### Calculated Poisson's ratio, transverse speed of sound, Young's modulus and mean nearest-neighbour distance of crystals that contain platinum

The Poisson's ratio, transverse speed of sound, Young's modulus and mean nearest-neighbour distance of 13 crystals that contain platinum were calculated with PBE, using VASP, and are collected in the table.

<table>
<tr><th>crystal</th><th>Poisson's ratio</th><th>transverse speed of sound (km/s)</th><th>Young's modulus (GPa)</th><th>mean nearest-neighbour distance (Å)</th></tr>
<tr><td>ZnPtSn2 (P-3m1)</td><td>0.366</td><td>1.49</td><td>57.6</td><td>2.70</td></tr>
<tr><td>LuPtBi (half-Heusler)</td><td>0.309</td><td>1.77</td><td>106.5</td><td>2.89</td></tr>
<tr><td>Pd5PtSi3 (Amm2)</td><td>0.368</td><td>2.27</td><td>145.0</td><td>2.47</td></tr>
<tr><td>TiPtGe (half-Heusler)</td><td>0.328</td><td>2.47</td><td>157.3</td><td>2.59</td></tr>
<tr><td>NaPt2 (cubic Laves)</td><td>0.269</td><td>2.32</td><td>171.8</td><td>2.83</td></tr>
<tr><td>Ti4NiPt3Si4 (P-43m)</td><td>0.304</td><td>3.04</td><td>192.0</td><td>2.47</td></tr>
<tr><td>PtAs2 (Pa-3)</td><td>0.246</td><td>2.84</td><td>207.7</td><td>2.48</td></tr>
<tr><td>GaPt3 (Cu3Au type)</td><td>0.336</td><td>2.12</td><td>212.8</td><td>2.79</td></tr>
<tr><td>Ti4Ni3PtSi4 (P-43m)</td><td>0.274</td><td>3.70</td><td>214.9</td><td>2.43</td></tr>
<tr><td>Ti2PdPtSi2 (Pmn2_1)</td><td>0.279</td><td>3.31</td><td>235.4</td><td>2.49</td></tr>
<tr><td>PtIr (P4/mmm)</td><td>0.316</td><td>2.42</td><td>329.2</td><td>2.77</td></tr>
<tr><td>Be5Pt (F-43m)</td><td>0.139</td><td>4.62</td><td>363.1</td><td>2.23</td></tr>
<tr><td>PtRu3 (Cu3Au type)</td><td>0.239</td><td>3.59</td><td>466.4</td><td>2.72</td></tr>
</table>

The extremes of transverse speed of sound are Be5Pt with 4.62 km/s and ZnPtSn2 with 1.49 km/s. There is a general tendency for the transverse speed of sound to increase with the Young's modulus. Compare GaPt3 with TiPtGe: the Young's modulus is 212.8 GPa and 157.3 GPa respectively, so GaPt3 has the higher Young's modulus, yet its transverse speed of sound is lower (2.12 km/s against 2.47 km/s).